Data for crystals of two elements: calculated maximum atomic spin moments

Listed here are 8 crystals of two elements with their maximum atomic spin moments. These are calculated values, obtained with PW91 in VASP, not measurements. Before these calculations, the structures had been relaxed with another method, PBEsol. The mean atomic mass is not a result of the calculations. It follows directly from the chemical formula.

| crystal | structure | max. spin moment of an atom (μB) | mean atomic mass (u) |
|---|---|---|---|
| TiF3 | ReO3 type | 0.9 | 26 |
| Fe3O4 | Fd-3m | 3.4 | 33 |
| FeP | Pnma | 0.6 | 43 |
| MnS | NiAs type | 2.8 | 43 |
| VSe | wurtzite | 2.5 | 65 |
| CoPd | WC type | 1.9 | 83 |
| Cd2Co | Fddd | 1.1 | 95 |
| Co5Ir3 | Cmm2 | 1.2 | 109 |

The maximum atomic spin moment ranges from 0.6 μB for FeP to 3.4 μB for Fe3O4. For these crystals the maximum atomic spin moment and the mean atomic mass appear unrelated, at least in any way that is clear from the table.